## Crystals that contain zinc: volumes per atom

The following table contains calculated values of volumes per atom for 8 crystals that contain zinc. The calculations were carried out in VASP 6.6.1 with LDA. It should be kept in mind that the mean atomic mass follows from the formula and is not a result of the calculations.

```
crystal	structure	mean atomic mass (u)	volume per atom (Å³)
Mg2ZnO3	P-3m1	27	9.1
ZnF2	rutile	34	11.1
Zn3Re	Cu3Au type	96	13.2
CaZn3	Cu3Au type	59	18.1
Mg2Zn	P6_3/mmc	38	18.4
Zn2GeS3	P3m1	50	20.9
YZn	CsCl type	77	21.0
La3Zn	Cu3Au type	121	27.4
```

In general, the mean atomic mass tends to be higher where the volume per atom is larger. This is a tendency, not a strict rule. Not all crystals follow the trend, as Zn2GeS3 and Zn3Re show. The volume per atom is larger for Zn2GeS3 (20.9 Å³ versus 13.2 Å³), but the mean atomic mass of Zn2GeS3, 50 u, is lower than that of Zn3Re, 96 u. Of all crystals in the table, La3Zn has the largest volume per atom, 27.4 Å³, while Mg2ZnO3 has the smallest volume per atom, 9.1 Å³.

It should be kept in mind that slightly too small volumes, and hence slightly too high densities, are usually obtained with LDA.